Degree of spin polarisation near the Fermi level, Fermi velocity and density of states near the Fermi level of crystals that contain chlorine

We calculated the degree of spin polarisation near the Fermi level, Fermi velocity and density of states near the Fermi level of 12 crystals that contain chlorine with rev-vdW-DF2, running the calculations in VASP. The table gathers the results. The mean atomic mass is listed for convenience. It is taken from the formula, not from the calculations.

```
crystal,degree of spin polarisation (%),mean atomic mass (u),mean Fermi velocity (×10⁵ m/s),DOS within 0.2 eV of the Fermi level (states/eV per atom)
CrAsCl (P3m1),66.1,54.12,1.6,1.28
FeCl2 (P-3m1),100.0,42.25,1.5,0.81
FePdAsCl (Pmm2),40.6,68.16,2.0,0.86
MnInPCl (R3m),52.6,59.05,2.8,0.64
CuCl2 (R-3m),92.4,44.82,1.5,1.11
Fe2PCl (P4mm),23.6,44.53,2.3,0.67
MnFeAsCl (Pmm2),49.8,55.29,2.7,0.58
FeCl2 (CdI2 type),100.0,42.25,1.5,0.81
FeNiAsCl (Pmm2),40.1,56.23,1.6,0.97
CrSbCl (P3m1),63.6,69.74,2.5,0.74
Fe2AsCl (P4mm),16.8,55.52,2.8,0.51
Mn2AsCl (P4mm),58.3,55.06,2.0,0.79
```

Sort the rows by Fermi velocity and the degree of spin polarisation near the Fermi level mostly drops as you go, so a higher Fermi velocity usually means a lower degree of spin polarisation near the Fermi level. Not every pair follows this rule. CrSbCl has a higher Fermi velocity than FeNiAsCl (2.5 ×10⁵ m/s against 1.6 ×10⁵ m/s), yet its degree of spin polarisation near the Fermi level is higher: 63.6 % against 40.1 %. Judging by Fermi velocity alone, you might expect the trend to hold for MnInPCl and Fe2PCl, since MnInPCl has the higher Fermi velocity (2.8 ×10⁵ m/s against 2.3 ×10⁵ m/s). It does not hold here either: the degree of spin polarisation near the Fermi level of MnInPCl, 52.6 %, is higher than the 23.6 % found for Fe2PCl.